The density, band gap and mean nearest-neighbour distance given here for 9 crystals that contain selenium are results of revTPSS calculations run in VASP.

| crystal | density (g/cm³) | band gap (eV) | mean nearest-neighbour distance (Å) |
|---|---|---|---|
| CuSe (wurtzite) | 5.94 | 0.000 | 2.3432 |
| PdSe2 (Pa-3) | 7.39 | 0.000 | 2.4928 |
| MgSe (zinc blende) | 3.23 | 2.873 | 2.5839 |
| MgHgTeSe (Pmm2) | 5.72 | 0.595 | 2.6824 |
| Mg4Te3Se (P-43m) | 3.62 | 2.353 | 2.6892 |
| GaInTl2Se4 (I-42m) | 7.03 | 0.586 | 2.6944 |
| Cd3TeSe2 (Immm) | 7.04 | 0.000 | 2.8287 |
| CdSe (rock salt) | 6.95 | 0.000 | 2.8384 |
| Pb2SeS (P4/mmm) | 7.79 | 0.273 | 3.0349 |

In general, the density is lower where the band gap is larger. Pb2SeS has a larger band gap than CuSe, 0.273 eV against 0.000 eV. Its density is nevertheless higher, 7.79 g/cm³ against 5.94 g/cm³. For the 3 crystals that contain magnesium, the mean band gap is 1.940 eV, against 0.143 eV for the rest.